### Calculated band gaps for crystals of space group Pmm2

Calculated with HSEsol in VASP: band gaps of 8 crystals of space group Pmm2. Before these calculations, all structures had been relaxed with PBEsol. Mean atomic mass is a property of the formula, not a result of these runs.

```
crystal      mean atomic mass (u)  band gap (eV)
Sr2ZrTiO6                    41.0          3.996
Mg2ZrGeO6                    30.8          3.811
ZrHfTi2O8                    41.1          3.758
Ba3ZrTi2O9                   49.5          3.602
ScInN2                       46.9          2.445
Sc3AlIn2N6                   39.6          2.189
Al3GaSb2As2                  68.0          1.181
GaInAsP                      72.6          1.062
```

Band gap and mean atomic mass tend to move in opposite directions. A larger band gap usually comes with a lower mean atomic mass. Against the trend, ZrHfTi2O8 has a larger band gap than Sc3AlIn2N6, 3.758 eV against 2.189 eV, and a mean atomic mass that is higher, 41.1 u against 39.6 u. Averaged over the 4 crystals that contain oxygen, the band gap comes to 3.792 eV. Over the others it comes to 1.719 eV. 3.996 eV for Sr2ZrTiO6 is the largest band gap listed. The smallest is 1.062 eV, for GaInAsP.